# Density and mean nearest-neighbour distance of crystals that contain sodium

The table below lists the density and mean nearest-neighbour distance of 12 crystals that contain sodium, calculated with PET-OMAD-S+D3(BJ) in UPET. Unlike the other columns, the mean atomic mass comes from the chemical formula, not from the calculations.

| crystal | mean atomic mass (u) | density (g/cm³) | mean nearest-neighbour distance (Å) |
|---|---|---|---|
| NaCl (rock salt) | 29 | 2.33 | 2.75 |
| Na3VO4 (I-42m) | 23 | 2.66 | 1.92 |
| NaF (rock salt) | 21 | 2.91 | 2.29 |
| NaLi2As (Heusler) | 28 | 3.10 | 2.69 |
| Na2SrV4O12 (P4/nbm) | 28 | 3.30 | 1.80 |
| Cs2NaYCl6 (Fm-3m) | 59 | 3.41 | 2.81 |
| NaBr (rock salt) | 51 | 3.48 | 2.91 |
| Cs2NaInCl6 (Fm-3m) | 62 | 3.72 | 2.75 |
| Cs2NaLaBr2Cl4 (I4/mmm) | 73 | 3.73 | 2.91 |
| Cs2NaYBr6 (Fm-3m) | 86 | 4.26 | 2.97 |
| Cs2NaYF6 (Fm-3m) | 49 | 4.63 | 2.37 |
| NaNbO3 (P4/mbm) | 33 | 4.68 | 2.07 |

Crystals with a higher density mostly have a higher mean atomic mass as well. Not every pair follows this. For NaNbO3 and Cs2NaInCl6 the density is 4.68 g/cm³ and 3.72 g/cm³, and the mean atomic mass is 33 u and 62 u, so NaNbO3 has the higher density but the lower mean atomic mass.

Density is mean atomic mass over volume per atom. For Cs2NaInCl6 the volume per atom is 27.5 Å³ and for NaNbO3 it is 11.6 Å³, so Cs2NaInCl6 ends up less dense even though its atoms are heavier. Take one more pair, NaF and NaCl. The density is 2.91 g/cm³ for NaF and 2.33 g/cm³ for NaCl, so NaF has the higher density. Still, the mean atomic mass of NaF (21 u) is lower than that of NaCl (29 u). NaCl has heavier atoms, yet it is less dense than NaF. The reason is that its atoms take up more room, 20.8 Å³ against 12.0 Å³ per atom, and density is mean atomic mass over volume per atom. Take the 3 crystals that contain yttrium. Their mean density is 4.10 g/cm³, against 3.32 g/cm³ for the others. The density ranges from 2.33 g/cm³ for NaCl up to 4.68 g/cm³ for NaNbO3. These calculations say nothing about whether each crystal can actually be made. Some exist only on paper.